Bulk modulus and elastic constant C33 across a set of crystals of space group I4mm

The table below lists the bulk modulus and elastic constant C33 of 18 crystals of space group I4mm. All values were calculated with MACE-MPA-0 in MACE 0.3.16.

\begin{tabular}{lrr}
\hline
crystal & bulk modulus (GPa) & C33 (GPa) \\
\hline
TiTa3VC5 & 331 & 690.87 \\
NbW4Si9Ge & 267 & 555.37 \\
LiGdAl3 & 63 & 85.56 \\
ZrTi3TaN5 & 264 & 411.95 \\
Hf2Ta3Nb2C7 & 332 & 686.97 \\
Ti3Al2Cu2 & 130 & 192.80 \\
Zn2FeRu3Si2 & 176 & 243.33 \\
KNa2AgO2 & 34 & 48.03 \\
SrCaVO4 & 126 & 222.67 \\
CeGaNi2As & 98 & 142.39 \\
Nb2VCN2 & 271 & 366.66 \\
HfTa2Nb2N5 & 335 & 452.43 \\
Ca4SnAs & 36 & 90.47 \\
In2Ni3Au & 94 & 150.43 \\
ZrTi5CrN7 & 228 & 405.48 \\
TiTaNbN3 & 285 & 442.42 \\
ZrHf3CN3 & 287 & 537.92 \\
Ba3ZrHfO7 & 123 & 218.60 \\
\hline
\end{tabular}

Of all the crystals in the table, TiTa3VC5 has the highest elastic constant C33, at 690.87 GPa, and KNa2AgO2 has the lowest elastic constant C33, at 48.03 GPa. As a rule, crystals with a higher elastic constant C33 also have a higher bulk modulus, though the rule does not hold in every case. TiTa3VC5 does not follow this pattern. Its elastic constant C33 of 690.87 GPa is higher than the 452.43 GPa of HfTa2Nb2N5, yet its bulk modulus, 331 GPa, is lower than that of HfTa2Nb2N5 (335 GPa). A second exception appears when we compare NbW4Si9Ge with TiTaNbN3. The elastic constant C33 of NbW4Si9Ge is 555.37 GPa, against 442.42 GPa for TiTaNbN3, yet its bulk modulus of 267 GPa is lower than the 285 GPa of TiTaNbN3. It helps to compare groups. Among the 4 crystals that contain carbon, the elastic constant C33 averages 570.61 GPa, whereas the remaining crystals average 261.57 GPa.